### Crystals of two elements, computed density of states near the Fermi level, degree of spin polarisation near the Fermi level and maximum atomic spin moment

For 11 crystals of two elements, density of states near the Fermi level, degree of spin polarisation near the Fermi level and maximum atomic spin moment were computed. The method was PBEsol, and the program was GPAW with local orbitals. The table shows the results. The mean atomic mass is not a calculated result. It follows from the formula.

| crystal | DOS within 0.2 eV of the Fermi level (states/eV per atom) | mean atomic mass (u) | degree of spin polarisation (%) | max. spin moment of an atom (μB) |
|---|---|---|---|---|
| MnBi (NiAs type) | 0.5 | 132 | 3 | 3.3 |
| CoPt (CsCl type) | 1.7 | 127 | 81 | 1.9 |
| CoAg2 (fluorite) | 1.8 | 92 | 84 | 1.7 |
| CdCo (P6/mmm) | 0.8 | 86 | 52 | 1.4 |
| CoAg (CsCl type) | 1.1 | 83 | 72 | 1.7 |
| Co6Ir (R-3) | 1.5 | 78 | 25 | 1.5 |
| Fe3Sn (P6_3/mmc) | 0.7 | 72 | 10 | 2.1 |
| YCo2 (cubic Laves) | 1.3 | 69 | 44 | 1.0 |
| YCo5 (P6/mmm) | 1.6 | 64 | 74 | 1.5 |
| CoCu (CsCl type) | 0.9 | 61 | 72 | 1.4 |
| Mn3Ge (P6_3/mmc) | 1.3 | 59 | 54 | 1.4 |

Crystals with a higher degree of spin polarisation near the Fermi level mostly have a higher density of states near the Fermi level as well. Compare CoCu and Co6Ir. For CoCu, the degree of spin polarisation near the Fermi level is 72 %, for Co6Ir it is 25 %. So the degree of spin polarisation near the Fermi level of CoCu is higher. But the density of states near the Fermi level of CoCu, 0.9 states/eV per atom, is lower than that of Co6Ir, 1.5 states/eV per atom. Of the crystals in the table, 8 contain cobalt. Mean density of states near the Fermi level of this group: 1.3 states/eV per atom. Mean density of states near the Fermi level of the others: 0.8 states/eV per atom. The density of states near the Fermi level is highest for CoAg2 (1.8 states/eV per atom) and lowest for MnBi (0.5 states/eV per atom).